Sheets that contain iodine and their ionisation energy, electron affinity and minimum direct gap

The table lists 11 sheets that contain iodine. For each, it gives the ionisation energy, electron affinity and minimum direct gap. All values were calculated with LDA in GPAW 26.7.0. These calculations used fixed structures. They had been relaxed earlier with r2SCAN+D3(BJ).

| crystal | form | ionisation energy (eV) | electron affinity (eV) | minimum direct gap (eV) |
|---|---|---|---|---|
| MgI2 | single layer | 6.72 | 2.895 | 4.14 |
| Mg4I5Br3 | single layer | 6.74 | 2.925 | 3.82 |
| YSbI6 | single layer | 6.28 | 3.595 | 2.70 |
| SbI3 | 2 layers | 6.04 | 3.990 | 2.09 |
| SbAsI6 | single layer | 6.00 | 3.991 | 2.14 |
| BiSbS2I2 | 2 layers | 5.67 | 4.177 | 1.49 |
| PbI2 | single layer | 6.57 | 4.204 | 2.73 |
| BiI3 | 2 layers | 6.64 | 4.277 | 2.38 |
| ZrIN | single layer | 6.10 | 4.838 | 1.26 |
| HgI2 | 5 layers | 6.16 | 5.017 | 1.14 |
| SnPbI6 | 2 layers | 6.33 | 5.593 | 0.81 |

The electron affinity tends to go against the minimum direct gap. Crystals whose minimum direct gap is larger mostly have an electron affinity that is smaller. An exception is PbI2 compared with SbI3. Its minimum direct gap is larger: 2.73 eV versus 2.09 eV. Its electron affinity is larger: 4.204 eV versus 3.990 eV. SnPbI6 has the largest electron affinity in the table, at 5.593 eV. MgI2 has the smallest, at 2.895 eV.